Elastic constant C11 and effective hole mass for a set of crystals that contain zinc

Listed: elastic constant C11 and effective hole mass of 8 crystals that contain zinc, computed with optB88-vdW in SIESTA.

| crystal | structure | C11 (GPa) | hole mass (mₑ) |
|---|---|---|---|
| Zn6Te2Se3S | P3m1 | 102 | 0.22 |
| ZnTe | R3m | 83 | 0.22 |
| Zn4TeSe3 | R3m | 98 | 0.23 |
| ZnSe | R3m | 99 | 0.25 |
| ZnBeTeSe | P3m1 | 98 | 0.33 |
| ZnBeS2 | P3m1 | 125 | 0.55 |
| ZnGeN2 | R-3m | 400 | 0.64 |
| ZnSiN2 | R-3m | 500 | 0.68 |

Where the elastic constant C11 is higher, the effective hole mass is usually larger as well. Compare Zn6Te2Se3S (elastic constant C11 102 GPa, effective hole mass 0.22 mₑ) with ZnBeTeSe (elastic constant C11 98 GPa, effective hole mass 0.33 mₑ). Zn6Te2Se3S has the higher elastic constant C11, yet the smaller effective hole mass. The 4 crystals that contain tellurium have a mean elastic constant C11 of 95 GPa, the others a mean of 281 GPa. ZnSiN2 has the highest elastic constant C11 in the table, at 500 GPa. ZnTe has the lowest, at 83 GPa.